# Computed values of density of states near the Fermi level and change in volume per atom for point defects in crystals that contain indium

The density of states near the Fermi level and change in volume per atom of 16 point defects in crystals that contain indium were obtained from HSE06 calculations run in the unnamed code, and the results are tabulated here.

<table>
<tr><th>crystal</th><th>crystal structure</th><th>defect</th><th>DOS within 0.4 eV of the Fermi level (states/eV per atom)</th><th>change in volume (%)</th></tr>
<tr><td>Ti2InN</td><td>P6_3/mmc</td><td>Se-doped, cell of 32 atoms</td><td>0.38</td><td>4.91</td></tr>
<tr><td>Zr2InN</td><td>P6_3/mmc</td><td>P-doped, cell of 32 atoms</td><td>0.34</td><td>2.96</td></tr>
<tr><td>InTe</td><td>rock salt</td><td>Pb-doped, cell of 32 atoms</td><td>0.40</td><td>1.03</td></tr>
<tr><td>InRh</td><td>CsCl type</td><td>Pb-doped, cell of 32 atoms</td><td>0.45</td><td>0.66</td></tr>
<tr><td>InP</td><td>rock salt</td><td>N-doped, cell of 32 atoms</td><td>0.24</td><td>0.60</td></tr>
<tr><td>In8As5N3</td><td>I-4m2</td><td>Se-doped, cell of 32 atoms</td><td>0.07</td><td>0.47</td></tr>
<tr><td>BaIn9Ir2</td><td>P6/mmm</td><td>Sn-doped, cell of 24 atoms</td><td>0.21</td><td>0.41</td></tr>
<tr><td>Sc6In2O</td><td>Fm-3m</td><td>Pb-doped, cell of 36 atoms</td><td>0.86</td><td>0.17</td></tr>
<tr><td>InPt7</td><td>Fm-3m</td><td>Sn-doped, cell of 32 atoms</td><td>0.80</td><td>0.14</td></tr>
<tr><td>Ca3InO</td><td>Pm-3m</td><td>8.33% Na</td><td>0.36</td><td>-0.13</td></tr>
<tr><td>InPd3</td><td>I4/mmm</td><td>Mg-doped, cell of 32 atoms</td><td>0.30</td><td>-0.49</td></tr>
<tr><td>In2Au</td><td>antifluorite</td><td>Ag-doped, cell of 24 atoms</td><td>0.30</td><td>-0.64</td></tr>
<tr><td>La4InTe3</td><td>I4/mmm</td><td>Zn-doped, cell of 32 atoms</td><td>0.38</td><td>-0.76</td></tr>
<tr><td>Sc9ZrIn2</td><td>P4/mmm</td><td>11.1% Hf</td><td>0.91</td><td>-0.92</td></tr>
<tr><td>In2Pt</td><td>antifluorite</td><td>Ga-doped, cell of 24 atoms</td><td>0.37</td><td>-1.17</td></tr>
<tr><td>InSb</td><td>Cmcm</td><td>Ti-doped, cell of 24 atoms</td><td>0.33</td><td>-2.99</td></tr>
</table>

No clear relation between the density of states near the Fermi level and the change in volume per atom was seen in this table. Of the crystals in the table, Se-doped Ti2InN had the largest change in volume per atom, at 4.91 %, and Ti-doped InSb the smallest, at -2.99 %. A mean change in volume per atom of 2.78 % was found for the 3 crystals that contain nitrogen, compared with -0.31 % for the remaining ones.